## Table of Poisson's ratio, longitudinal speed of sound, Debye temperature and bulk modulus: crystals that contain bromine

The Poisson's ratio, longitudinal speed of sound, Debye temperature and bulk modulus below were calculated for 8 crystals that contain bromine with PBE, using the unnamed code.

```
crystal     structure  Poisson's ratio  longitudinal speed of sound (km/s)  elastic Debye temperature (K)  bulk modulus (GPa)
In4Br3Cl           Cm             0.28                                1.99                            113                10.6
Cs2Pb2I5Br     I4/mmm             0.31                                2.31                            110                15.3
CsRbBr2        P4/mmm             0.29                                2.34                            124                13.0
Cs2Rb3KBr6       Cmmm             0.29                                2.42                            130                13.4
CsRb3K2Br6       Cmmm             0.31                                2.49                            131                13.9
Cs2Pb2IBr5     I4/mmm             0.31                                2.51                            123                17.8
RbKBr2         P4/mmm             0.31                                2.63                            142                14.7
Pb2BrClF2        P4mm             0.31                                2.72                            167                33.2
```

Of all entries, Pb2BrClF2 has the highest longitudinal speed of sound (2.72 km/s) and In4Br3Cl the lowest (1.99 km/s). As longitudinal speed of sound rises, Debye temperature mostly rises too. Compare Cs2Pb2IBr5 with Cs2Rb3KBr6. With 2.51 km/s, Cs2Pb2IBr5 has the higher longitudinal speed of sound (against 2.42 km/s), yet its Debye temperature of 123 K is lower than the 130 K of Cs2Rb3KBr6.